## Calculated values: effective electron mass, band gap and effective hole mass of crystals of three elements

For 12 crystals of three elements, the effective electron mass, band gap and effective hole mass were computed with PBEsol using GPAW, and the results are given in the table. The geometries come from an earlier relaxation with PBE. As a quantity determined by the formula, the mean atomic mass is not among the calculated results.

```
crystal             electron mass (mₑ)  mean atomic mass (u)  band gap (eV)  hole mass (mₑ)
SiCO4 (I-4)                      0.558                  17.3          6.827           3.567
CsMgCl3 (P6_3/mmc)               0.375                  52.7          4.951           2.275
TiCO4 (I4_1/amd)                 5.135                  20.6          2.004           1.954
YGaN2 (Cm)                       0.277                  46.7          1.465           1.773
CsInI2 (P-3m1)                   0.393                 125.4          2.241           1.241
YInN2 (P4/nmm)                   0.274                  57.9          0.661           0.711
MnAl2Te4 (I-42m)                 0.700                  88.5          0.774           0.702
In2TeS (Fdd2)                    0.479                  97.3          0.934           0.517
MgCd3S4 (Amm2)                   0.148                  61.2          1.306           0.383
GaCuS2 (I-42d)                   0.102                  49.3          0.548           0.281
MgZn3Se4 (P3m1)                  0.102                  67.0          1.228           0.275
SiPbC2 (P-4m2)                   0.327                  64.8          0.914           0.249
```

The largest effective hole mass belongs to SiCO4 (3.567 mₑ), the smallest to SiPbC2 (0.249 mₑ). Crystals with a larger effective hole mass generally have a larger band gap as well. The tendency does not hold for YInN2 and MgZn3Se4: YInN2 has the larger effective hole mass of the two, 0.711 mₑ against 0.275 mₑ, but its band gap, 0.661 eV, is smaller than that of MgZn3Se4, 1.228 eV.